## Crystals with the Heusler structure compared by Fermi velocities

The Fermi velocities of 10 crystals with the Heusler structure were calculated with Quantum ESPRESSO at the RPBE level and are collected in the table. Before the calculations, the structures were relaxed using PBE. The mean atomic mass column is derived from the formula and is not a result of the runs.

| crystal | mean atomic mass (u) | mean Fermi velocity (×10⁵ m/s) |
|---|---|---|
| ZnIn2Ag | 100.72 | 13.849 |
| ZnCd2Ag | 99.52 | 13.843 |
| Mg2ZnAg | 55.47 | 12.442 |
| ZnCu2Ag | 75.09 | 12.187 |
| LaMgHg2 | 141.10 | 7.192 |
| LiGa2Ru | 61.86 | 6.989 |
| LiIn2Ru | 84.41 | 6.325 |
| LaInAg2 | 117.37 | 6.215 |
| LiZn2Ru | 59.69 | 5.329 |
| LiCd2Ru | 83.21 | 4.365 |

The highest Fermi velocity belongs to ZnIn2Ag (13.849 ×10⁵ m/s), the lowest Fermi velocity to LiCd2Ru (4.365 ×10⁵ m/s). We see no obvious link between mean atomic mass and Fermi velocity in this set. The 5 crystals that contain silver have a mean Fermi velocity of 11.707 ×10⁵ m/s, against 6.040 ×10⁵ m/s for the rest.